### Table of calculated Grüneisen parameter, linear thermal expansion coefficient at 300 K, volume per atom and Poisson's ratio for crystals that contain aluminium

For 6 crystals that contain aluminium, the Grüneisen parameter, linear thermal expansion coefficient at 300 K, volume per atom and Poisson's ratio were calculated with PBEsol. The calculations were performed with VASP, and the results are collected in the table.

| crystal | structure | Grüneisen parameter at 300 K | linear thermal expansion at 300 K (×10⁻⁶/K) | volume per atom (Å³) | Poisson's ratio |
|---|---|---|---|---|---|
| NbAlO4 | P2/c | 0.903 | 4.34 | 10.013 | 0.310 |
| AlGaCo2 | Heusler | 1.845 | 10.23 | 11.338 | 0.290 |
| Al2GaAsN2 | I-4m2 | 0.550 | 3.19 | 14.126 | 0.314 |
| NbAlRh2 | P4/mmm | 2.062 | 8.04 | 14.222 | 0.287 |
| ScAl3 | Cu3Au type | 1.565 | 12.54 | 16.889 | 0.185 |
| Al2InAs3 | Imm2 | 0.557 | 4.29 | 24.508 | 0.278 |

Of the crystals listed, Al2InAs3 has the largest volume per atom (24.508 Å³) and NbAlO4 the smallest volume per atom (10.013 Å³). Where the Poisson's ratio is higher, the volume per atom is mostly smaller. Counter to this tendency, the volume per atom of Al2GaAsN2 (14.126 Å³) is larger than that of NbAlO4 (10.013 Å³), even though the Poisson's ratio of Al2GaAsN2 is higher (0.314 vs 0.310).